# Crystals of space group P4/mmm that contain nitrogen and their density of states near the Fermi level and Fermi velocity

For 16 crystals of space group P4/mmm that contain nitrogen, we compute the density of states near the Fermi level and Fermi velocity with PBE, using GPAW, and collect the results in the table below. The crystal structures come from an earlier relaxation with PBEsol. The formula of each crystal fixes its mean atomic mass, so this column is not a result of the calculations.

```
crystal  DOS within 0.2 eV of the Fermi level (states/eV per atom)  mean atomic mass (u)  mean Fermi velocity (×10⁵ m/s)
NbCrN2                                                        0.44                  43.2                             6.1
ZrVN2                                                         0.71                  42.5                             3.9
Zr2CN                                                         0.25                  52.1                             8.1
Nb2CN                                                         0.43                  53.0                             7.9
VCrCN                                                         0.86                  32.2                             2.9
TiNbCN                                                        0.38                  41.7                             7.2
CeHfN2                                                        0.69                  86.7                             4.1
ZrNbN2                                                        0.45                  53.0                             8.2
Ti2CN                                                         0.31                  30.4                             6.1
ZrHfN2                                                        0.31                  74.4                            10.1
TiMoN2                                                        0.58                  43.0                             5.4
In2SbN                                                        0.58                  91.4                             5.3
TiCrCN                                                        0.71                  31.5                             2.9
ZrCrCN                                                        0.45                  42.3                             4.0
In2PN                                                         0.39                  68.7                             5.0
TiCrN2                                                        0.34                  32.0                             5.4
```

If we split the table, the 5 crystals that contain chromium reach a mean Fermi velocity of 4.3 ×10⁵ m/s, and the rest reach 6.5 ×10⁵ m/s. Most crystals follow one pattern here: the higher the density of states near the Fermi level, the lower the Fermi velocity. ZrNbN2 does not follow this trend. Its density of states near the Fermi level is higher than that of TiCrN2 (0.45 states/eV per atom against 0.34 states/eV per atom), but its Fermi velocity is higher (8.2 ×10⁵ m/s against 5.4 ×10⁵ m/s). Some of these crystals exist only on paper, and calculations like these do not reveal whether all of them can be made.